Calculated electron affinity and band gap of films with (001) faces

The table lists the electron affinity and band gap of 9 films with (001) faces. All values were calculated with LDA in PySCF 2.15.1. All structures had been relaxed with PBEsol first. That is a different method from the one used here.

<table>
<tr><th>crystal</th><th>crystal structure</th><th>film</th><th>electron affinity (eV)</th><th>band gap (eV)</th></tr>
<tr><td>SnSe(001)</td><td>rock salt</td><td>8.9 Å</td><td>4.173</td><td>0.174</td></tr>
<tr><td>EuPb2S3(001)</td><td>–</td><td>9 Å, Pb at the surface</td><td>3.668</td><td>0.305</td></tr>
<tr><td>RuP4(001)</td><td>P-1</td><td>18.6 Å</td><td>4.954</td><td>0.374</td></tr>
<tr><td>PbSe(001)</td><td>rock salt</td><td>18.3 Å</td><td>4.049</td><td>0.668</td></tr>
<tr><td>PbTe(001)</td><td>rock salt</td><td>9.7 Å</td><td>4.074</td><td>0.759</td></tr>
<tr><td>KTlCl2(001)</td><td>–</td><td>12 Å, Tl at the surface</td><td>2.667</td><td>2.908</td></tr>
<tr><td>CsCl(001)</td><td>rock salt</td><td>6.9 Å</td><td>1.357</td><td>4.533</td></tr>
<tr><td>KCl(001)</td><td>–</td><td>12 Å, K at the surface</td><td>1.593</td><td>4.861</td></tr>
<tr><td>LiCl(001)</td><td>rock salt</td><td>10.2 Å</td><td>1.610</td><td>5.869</td></tr>
</table>

Crystals with a larger electron affinity mostly have a smaller band gap. Compare PbTe(001) and EuPb2S3(001). PbTe(001) has a larger electron affinity, 4.074 eV against 3.668 eV. Yet its band gap is larger, 0.759 eV against 0.305 eV.